**Computed electron affinity, minimum direct gap and ionisation energy of films that contain fluorine**

In GPAW, we ran LDA calculations on 10 films that contain fluorine. The table holds the resulting electron affinity, minimum direct gap and ionisation energy. The crystal structures were relaxed beforehand with PBEsol, a different method from the one used for these calculations.

| crystal | crystal structure | film | electron affinity (eV) | minimum direct gap (eV) | ionisation energy (eV) |
|---|---|---|---|---|---|
| KSbF6(001) | Fm-3m | 13.6 Å | 4.668 | 5.19 | 9.853 |
| MgF2(100) | rutile | 11.6 Å | 3.507 | 6.45 | 9.828 |
| Li2TiF6(001) | P4_2/mnm | 17.8 Å | 3.984 | 4.64 | 8.615 |
| SrF2(010) | Pnma | 5.7 Å | 1.627 | 6.14 | 7.761 |
| K2GeF6(10-10) | P-3m1 | 19.5 Å | 1.868 | 5.85 | 7.676 |
| KF(001) | rock salt | 10.6 Å | 0.957 | 5.45 | 6.410 |
| LiSbBr2F2(100) | Pmn2_1 | 5.9 Å | 4.058 | 2.26 | 6.277 |
| SnF2(001) | P4_12_12 | 10.2 Å | 2.941 | 2.78 | 5.723 |
| Na4H2ClF(11-20) | – | 7 Å, F at the surface | 1.310 | 2.85 | 4.163 |
| BaZnAsF(100) | P4/nmm | 8.4 Å | 2.880 | 0.93 | 3.805 |

In most cases, the crystals whose minimum direct gap is larger are also those whose ionisation energy is higher. One exception is SrF2(010), whose minimum direct gap of 6.14 eV is larger than the 5.19 eV of KSbF6(001), whilst its ionisation energy, 7.761 eV, is lower than 9.853 eV. With 6.45 eV, the minimum direct gap of MgF2(100) is the largest in this table. The minimum direct gap of BaZnAsF(100), 0.93 eV, is the smallest.